For 9 germanium-doped crystals, the maximum atomic spin moment and maximum gap near the Fermi level were calculated with mBJ in VASP 6.6.1. The results follow. The crystal structures were relaxed beforehand with r2SCAN.

<table>
<tr><th>crystal</th><th>crystal structure</th><th>defect</th><th>max. spin moment of an atom (μB)</th><th>max. gap near the Fermi level (eV)</th></tr>
<tr><td>LiGaTe2</td><td>I-42d</td><td>Ge-doped, cell of 40 atoms</td><td>0.14</td><td>1.1</td></tr>
<tr><td>TaNb3Al4O16</td><td>Immm</td><td>Ge-doped, cell of 24 atoms</td><td>0.46</td><td>1.4</td></tr>
<tr><td>BeSe</td><td>zinc blende</td><td>Ge-doped, cell of 54 atoms</td><td>0.64</td><td>1.6</td></tr>
<tr><td>Al3B5N8</td><td>Cm</td><td>Ge-doped, cell of 32 atoms</td><td>0.21</td><td>2.3</td></tr>
<tr><td>Li3AlH6</td><td>R-3</td><td>Ge-doped, cell of 40 atoms</td><td>0.29</td><td>3.1</td></tr>
<tr><td>Al5BN6</td><td>R3</td><td>Ge-doped, cell of 48 atoms</td><td>0.26</td><td>3.2</td></tr>
<tr><td>AlN</td><td>wurtzite</td><td>Ge-doped, cell of 36 atoms</td><td>0.23</td><td>3.7</td></tr>
<tr><td>ScAlO3</td><td>R3c</td><td>Ge-doped, cell of 40 atoms</td><td>0.46</td><td>4.4</td></tr>
<tr><td>BPO4</td><td>I-4</td><td>Ge-doped, cell of 30 atoms</td><td>0.41</td><td>4.6</td></tr>
</table>

At the two ends of the range in maximum gap near the Fermi level stand Ge-doped BPO4, with 4.6 eV, and Ge-doped LiGaTe2, with 1.1 eV. The data give no clear trend of maximum gap near the Fermi level with maximum atomic spin moment.